# Crystals that contain boron compared by formation energy, elastic constant C12, elastic constant C13 and elastic constant C11

Here we collect calculated formation energy, elastic constant C12, elastic constant C13 and elastic constant C11 for 20 crystals that contain boron. The calculations used MACE-MPA-0 and were run in MACE.

```
crystal             formation energy (eV/atom)  C12 (GPa)  C13 (GPa)  C11 (GPa)
AlGa2BAs2N2 (P3m1)                     -0.2492         58         63        129
YIn2BN4 (I4/mmm)                       -0.0446         79        133        137
BPS4 (I-4)                             -0.2567          6         28         68
AgGeBO4 (I-4)                          -1.6829         77         88        179
NbVBC (R3m)                            -0.5016        159        199        473
InBSbN (R3m)                            0.1033         44         42         89
Ti2AlB (P6_3/mmc)                      -0.3927         95         76        158
ScMnBC (P4mm)                          -0.2894        128         63        205
LuAl2BO6 (R32)                         -2.8082        255         51        211
Hf8B3NO4 (R-3m)                        -1.8198        114         96        280
Mg6Zn2BN (P4/mmm)                      -0.0425         23         25        114
Al3BP2N2 (P-4m2)                       -0.7934         51        100        216
B4As2PN (R3m)                           0.0133        279        104        135
LaScB2O6 (R-3)                         -3.2300        103         88        235
Ga2InB2Sb5 (R3m)                        0.2435         32         41         77
ErCoAgB2 (I-4m2)                       -0.1013        116         95        201
Zr2BC (P4/mmm)                         -0.6064        149         99        388
WB2 (P6_3/mmc)                         -0.3633        165        201        611
AlB2N3 (I-4m2)                         -1.0305         55        190        600
ZrTaB2 (P4/mmm)                        -0.5206        192         92        383
```

Crystals with a higher formation energy mostly have a lower elastic constant C11, though this is a tendency and not a strict rule. WB2 and LuAl2BO6 go against this trend. WB2 has the higher formation energy of the two (-0.3633 eV/atom against -2.8082 eV/atom), yet its elastic constant C11 (611 GPa) is higher than that of LuAl2BO6 (211 GPa). Of the crystals in the table, 4 contain oxygen. Their mean formation energy is -2.3852 eV/atom, while the others average -0.3020 eV/atom. Looking at the formation energy column, the largest value is 0.2435 eV/atom for Ga2InB2Sb5 and the smallest is -3.2300 eV/atom for LaScB2O6.